Using VASP with optB86b-vdW, I calculated the minimum direct gap, ionisation energy and electron affinity of 7 films that contain zinc, and these are the values. The calculations start from structures previously relaxed with PBEsol.

```
crystal               crystal structure                     film  minimum direct gap (eV)  ionisation energy (eV)  electron affinity (eV)
ZnCdSeS(11-20)                      R3m                   12.0 Å                     1.43                    5.77                   4.343
ZnAlPS(11-20)                         –   13 Å, P at the surface                     2.06                    5.96                   4.169
Zn7Al7As2P5S7(11-20)                  –  13 Å, As at the surface                     2.06                    5.89                   4.116
Zn7Al7Sb2P5S7(11-20)                  –  13 Å, Sb at the surface                     1.72                    5.59                   4.046
ZnCd4Se2S3(100)                    Imm2                    4.1 Å                     2.08                    6.02                   3.941
Zn7Al7P5S7N2(11-20)                   –   13 Å, N at the surface                     1.76                    5.52                   3.790
MgZnO2(010)                      Pmc2_1                    5.6 Å                     2.04                    5.57                   3.528
```

Of all entries, ZnCd4Se2S3(100) shows the highest ionisation energy, at 6.02 eV, while the lowest ionisation energy belongs to Zn7Al7P5S7N2(11-20), at 5.52 eV. Crystals with a larger minimum direct gap mostly have a higher ionisation energy as well. Zn7Al7P5S7N2(11-20) and ZnCdSeS(11-20) go against this. Zn7Al7P5S7N2(11-20) has the larger minimum direct gap of the two (1.76 eV against 1.43 eV), but its ionisation energy of 5.52 eV is lower than the 5.77 eV of ZnCdSeS(11-20).